Calculated work function and mean nearest-neighbour distance for films that contain indium

We calculated the work function and mean nearest-neighbour distance of 12 films that contain indium with PBEsol, using Quantum ESPRESSO. The table collects the results.

```
crystal           crystal structure    film  work function (eV)  mean nearest-neighbour distance (Å)
ScAl2In3N6(010)                C2/m   9.4 Å                 4.8                                2.044
AlIn2Sb2N(100)                I-4m2   4.1 Å                 4.5                                2.355
TaInS2(11-20)                 P-6m2   6.6 Å                 4.3                                2.498
InAgSe2(100)                 P4/nmm   3.9 Å                 4.4                                2.541
InMo3Se3(0001)               P6_3/m   4.5 Å                 4.6                                2.566
In2NiAgPd(11-20)               P3m1   6.5 Å                 4.4                                2.612
InPd(110)                 CsCl type  11.5 Å                 4.6                                2.753
InAg(11-20)                 WC type   7.9 Å                 4.1                                2.804
TiIn(110)                    P4/mmm   4.2 Å                 4.2                                2.866
InTe(110)                 rock salt  17.4 Å                 4.3                                3.017
ScIn3(111)               Cu3Au type   7.7 Å                 4.1                                3.088
InHg2(100)                   I4/mmm   9.2 Å                 4.2                                3.134
```

The mean nearest-neighbour distance ranges from 2.044 Å for ScAl2In3N6(010) up to 3.134 Å for InHg2(100). Crystals with a larger work function mostly have a smaller mean nearest-neighbour distance. InPd(110) and TaInS2(11-20) go against this. InPd(110) has the larger work function, 4.6 eV to 4.3 eV, while its mean nearest-neighbour distance of 2.753 Å is larger than the 2.498 Å of TaInS2(11-20).